For 11 crystals of space group R3m that contain phosphorus, the table gives the elastic constant C33, Young's modulus and formation energy. These values come from calculations with PET-OMat-S, carried out in UPET.

\begin{tabular}{lrrr}
\hline
crystal & C33 (GPa) & Young's modulus (GPa) & formation energy (eV/atom) \\
\hline
AlIn4P2N3 & 187.9 & 85.2 & -0.0665 \\
In5Sb4P & 80.1 & 47.5 & -0.1033 \\
Al2BiP & 104.8 & 69.0 & -0.1352 \\
ZnRhP2 & 101.6 & 15.2 & -0.1636 \\
In5AsP4 & 109.3 & 76.0 & -0.2270 \\
Ga5Sb2P3 & 117.5 & 84.2 & -0.2321 \\
Ga7P5N2 & 196.9 & 125.9 & -0.2677 \\
Ga2In3P5 & 133.3 & 90.3 & -0.2754 \\
Ga5AsP4 & 152.9 & 116.1 & -0.3963 \\
Al5AsP4 & 157.8 & 114.3 & -0.5934 \\
Ti2AlPt2P & 236.4 & 131.7 & -0.8759 \\
\hline
\end{tabular}

- As a rule, though not a strict one, the crystals with a higher elastic constant C33 are also those with a higher Young's modulus.
- The tendency does not always hold. For AlIn4P2N3 the elastic constant C33 is 187.9 GPa, for Ga5AsP4 it is 152.9 GPa. The Young's modulus of AlIn4P2N3 is 85.2 GPa, which is lower than the 116.1 GPa of Ga5AsP4.
- The Young's modulus spans from 15.2 GPa for ZnRhP2 up to 131.7 GPa for Ti2AlPt2P.
- With one element exchanged for its heavier group partner each time, the Young's modulus changes without a consistent direction: Al5AsP4 114.3 GPa, Ga5AsP4 116.1 GPa, In5AsP4 76.0 GPa.